Calculated density of states near the Fermi level and work function of films with (010) faces

The following table collects density of states near the Fermi level and work function for 8 films with (010) faces. These are calculated values, obtained with RPBE using SIESTA 5.4.2. These calculations start from structures that had been relaxed with PBEsol, not with the method used for the values themselves.

| crystal | crystal structure | film | DOS within 0.2 eV of the Fermi level (states/eV per atom) | work function (eV) |
|---|---|---|---|---|
| Ni2AsP(010) | C2/m | 7.0 Å | 0.47 | 4.53 |
| ZrTiNiSi3(010) | Amm2 | 7.4 Å | 0.70 | 3.84 |
| Au3Pt(010) | C2/m | 7.1 Å | 0.39 | 4.61 |
| TiNbO4(010) | Cmmm | 10.1 Å | 0.58 | 3.92 |
| TiSiGe(010) | Fdd2 | 10.8 Å | 0.66 | 3.60 |
| CoNiSi2(010) | Pmn2_1 | 15.5 Å | 0.56 | 4.64 |
| TiVO4(010) | Cmmm | 6.5 Å | 0.17 | 4.98 |
| TiNbGe2(010) | Cmmm | 4.7 Å | 0.66 | 3.33 |

Among the crystals in the table, TiVO4(010) has the largest work function (4.98 eV), and TiNbGe2(010) has the smallest work function (3.33 eV). There is a tendency in the table for the work function to be smaller where the density of states near the Fermi level is higher. The tendency is not without exceptions. Compare ZrTiNiSi3(010) with TiNbGe2(010): the density of states near the Fermi level of ZrTiNiSi3(010), 0.70 states/eV per atom, is higher than the 0.66 states/eV per atom of TiNbGe2(010), and yet the work function of ZrTiNiSi3(010), 3.84 eV, is larger than that of TiNbGe2(010), 3.33 eV. On average, the work function is 3.93 eV for the 5 crystals that contain titanium and 4.59 eV for the rest.